How crystals of three elements differ in Young's modulus, elastic constant C13 and elastic constant C33

None of the values below were measured. The Young's modulus, elastic constant C13 and elastic constant C33 of these 13 crystals of three elements were calculated with SevenNet-l3i5 in SevenNet.

| crystal | structure | Young's modulus (GPa) | C13 (GPa) | C33 (GPa) |
|---|---|---|---|---|
| Co2Ni5Pt | P4/mmm | 255.33 | 210.5 | 332.9 |
| ZrRu3B2 | P6/mmm | 227.63 | 206.2 | 395.8 |
| Ti3InN2 | P6_3/mmc | 213.70 | 101.6 | 328.8 |
| Ce3ZrO8 | P4/mmm | 200.75 | 103.7 | 358.9 |
| TaWC | R3m | 159.30 | 172.5 | 309.3 |
| TaNb4Mo5 | P4/mmm | 124.08 | 189.9 | 286.9 |
| Al7Co4Ni3 | P3m1 | 114.09 | 112.5 | 246.5 |
| Ni3CuSn2 | P6/mmm | 96.64 | 80.9 | 231.3 |
| Au2C3I | R-3m | 94.62 | 100.6 | 135.8 |
| Al2Cu2Ag | R3m | 91.36 | 93.1 | 182.5 |
| Si3Ge3Sn2 | P3m1 | 65.78 | 37.8 | 100.4 |
| CaZrO3 | P4mm | 49.62 | 82.7 | 77.7 |
| InTlAs2 | P-4m2 | 42.78 | 32.4 | 57.2 |

Co2Ni5Pt tops the list for Young's modulus with 255.33 GPa, while InTlAs2 comes last with 42.78 GPa. By and large, the higher the Young's modulus, the higher the elastic constant C33. Not every pair fits. With a Young's modulus of 255.33 GPa, Co2Ni5Pt is ahead of ZrRu3B2 at 227.63 GPa, but its elastic constant C33 of 332.9 GPa is lower than the 395.8 GPa of ZrRu3B2.